### Films with (110) faces and their mean nearest-neighbour distance and maximum atomic spin moment

The table lists 7 films with (110) faces. For each one it gives the mean nearest-neighbour distance and maximum atomic spin moment. All values were calculated with PBE in GPAW 26.7.0.

| crystal | crystal structure | film | mean nearest-neighbour distance (Å) | max. spin moment of an atom (μB) |
|---|---|---|---|---|
| Co2Cu(110) | I4/mmm | 3.6 Å | 2.38 | 1.8 |
| AlFeCo2(110) | P4/mmm | 6.1 Å | 2.43 | 2.8 |
| FeRu(110) | CsCl type | 4.2 Å | 2.53 | 2.8 |
| MnNi2Sn(110) | Heusler | 8.6 Å | 2.54 | 3.7 |
| MnGaFePt(110) | F-43m | 4.2 Å | 2.59 | 3.7 |
| MnZn(110) | CsCl type | 8.5 Å | 2.60 | 3.3 |
| MnCrTe2(110) | P4/mmm | 5.7 Å | 2.76 | 4.1 |

Compare the maximum atomic spin moment and mean nearest-neighbour distance columns. Mostly, where the maximum atomic spin moment is larger, the mean nearest-neighbour distance is larger too. Compare MnNi2Sn(110) (maximum atomic spin moment 3.7 μB, mean nearest-neighbour distance 2.54 Å) with MnZn(110) (maximum atomic spin moment 3.3 μB, mean nearest-neighbour distance 2.60 Å). MnNi2Sn(110) has the larger maximum atomic spin moment, yet the smaller mean nearest-neighbour distance. The mean nearest-neighbour distance is largest for MnCrTe2(110) (2.76 Å) and smallest for Co2Cu(110) (2.38 Å).